The table that follows gathers 8 crystals of two elements together with their density of states near the Fermi level and Fermi velocity. The values are not measured but calculated, with r2SCAN+D3(BJ) as implemented in VASP 6.6.1. I did not relax the structures with the method used for the properties but beforehand, with PBE. The mean atomic mass in the table is not a result of the calculations. It follows directly from the chemical formula.

```
crystal	DOS within 0.2 eV of the Fermi level (states/eV per atom)	mean Fermi velocity (×10⁵ m/s)	mean atomic mass (u)
ErAs (rock salt)	3.49	0.561	121.1
InSb (Pmmn)	0.59	8.108	118.3
InCu (P3m1)	0.37	9.157	89.2
InCu (R-3m)	0.36	12.426	89.2
ZnCu (CsCl type)	0.24	13.344	64.5
LuH2 (fluorite)	0.18	7.644	59.0
CuO (P4_2/mmc)	0.55	2.961	39.8
SiC (Pmma)	0.20	8.182	20.0
```

Looking down the table, I see that the crystals with a higher density of states near the Fermi level mostly show a higher mean atomic mass too. I note an exception in CuO and InCu (R-3m). Although CuO has a higher density of states near the Fermi level (0.55 states/eV per atom) than InCu (R-3m) (0.36 states/eV per atom), its mean atomic mass of 39.8 u is lower than the 89.2 u found for InCu (R-3m). The density of states near the Fermi level ranges from 0.18 states/eV per atom for LuH2 to 3.49 states/eV per atom for ErAs.